For 9 crystals that contain sulfur, the maximum zone-centre phonon frequency without LO shift, mean nearest-neighbour distance and formation energy were calculated with SevenNet-l3i5 using SevenNet, and the results are given in the following table.

\begin{tabular}{lrrr}
\hline
crystal & max. phonon at Γ, no LO shift (cm⁻¹) & mean nearest-neighbour distance (Å) & formation energy (eV/atom) \\
\hline
CdPbSeS (R3m) & 193.4 & 2.859 & -0.520 \\
In3Te2S (P-3m1) & 118.7 & 2.994 & -0.333 \\
YAlS3 (R-3c) & 378.6 & 2.465 & -1.411 \\
ZrSiS4 (Cmmm) & 435.4 & 2.385 & -0.818 \\
Ge4SeS7 (R3m) & 320.2 & 2.448 & -0.171 \\
LiGaSeS (I2\_12\_12\_1) & 346.0 & 2.384 & -0.969 \\
ZnCd5Se3S3 (P3m1) & 265.7 & 2.568 & -0.625 \\
CdHgTeS (P3m1) & 238.7 & 2.645 & -0.288 \\
VAlSi2S2 (P4mm) & 409.4 & 2.443 & -0.403 \\
\hline
\end{tabular}

Of the crystals in the table, In3Te2S had the largest mean nearest-neighbour distance, at 2.994 Å, and LiGaSeS the smallest, at 2.384 Å. The table showed a tendency for the mean nearest-neighbour distance to be smaller in crystals where the maximum zone-centre phonon frequency without LO shift was higher. This tendency did not hold for VAlSi2S2 and LiGaSeS. Although VAlSi2S2 had the higher maximum zone-centre phonon frequency without LO shift (409.4 cm⁻¹ against 346.0 cm⁻¹), its mean nearest-neighbour distance of 2.443 Å was larger than the 2.384 Å of LiGaSeS.